Below are 15 crystals of space group Cm that contain nitrogen. The band gap, lattice parameter b and volume per atom shown for them are vdW-DF-cx results from SIESTA 5.4.2. The mean atomic mass is the exception among the columns. It follows from the formula alone.

```
crystal     mean atomic mass (u)  band gap (eV)  b (Å)  volume per atom (Å³)
AlB2N3                        15           1.57   2.66                   9.4
ScB2N3                        18           0.33   2.68                   8.5
InB2N3                        30           0.00   2.64                  10.7
Sc2Al3InN6                    31           1.59   3.07                  10.3
GaAlN2                        31           2.93   3.16                  11.1
Sc4AlInN6                     34           0.75   3.15                  11.1
AlBSbN                        43           0.00   3.09                  15.9
TaNb3N4O4                     48           1.73   3.87                  13.5
AlGa2As2N                     55           0.00   3.78                  18.8
Ga2AsN                        57           0.00   3.61                  17.1
Ta3NbN4O4                     63           1.96   3.87                  13.5
AlInSbN                       69           0.00   3.26                  20.1
Zr2Hf2CN3                     74           0.00   3.24                  12.0
GaInSbN                       80           0.00   3.31                  20.6
In6Sb3PN2                     93           0.00   4.17                  26.9
```

Now compare the mean atomic mass with the lattice parameter b. Crystals whose mean atomic mass is higher mostly have a larger lattice parameter b too. This is a tendency, not a strict rule. Compare Zr2Hf2CN3 with TaNb3N4O4. The mean atomic mass is 74 u for Zr2Hf2CN3 and 48 u for TaNb3N4O4. The lattice parameter b is 3.24 Å for Zr2Hf2CN3 and 3.87 Å for TaNb3N4O4. So here the trend breaks, since the lattice parameter b of Zr2Hf2CN3 is smaller.

One more exception involves AlInSbN and AlGa2As2N. On mean atomic mass, AlInSbN is ahead with the higher value: 69 u against 55 u. On lattice parameter b, though, AlInSbN comes out smaller: 3.26 Å against 3.78 Å. In6Sb3PN2 has the largest lattice parameter b here, 4.17 Å. InB2N3 has the smallest, 2.64 Å.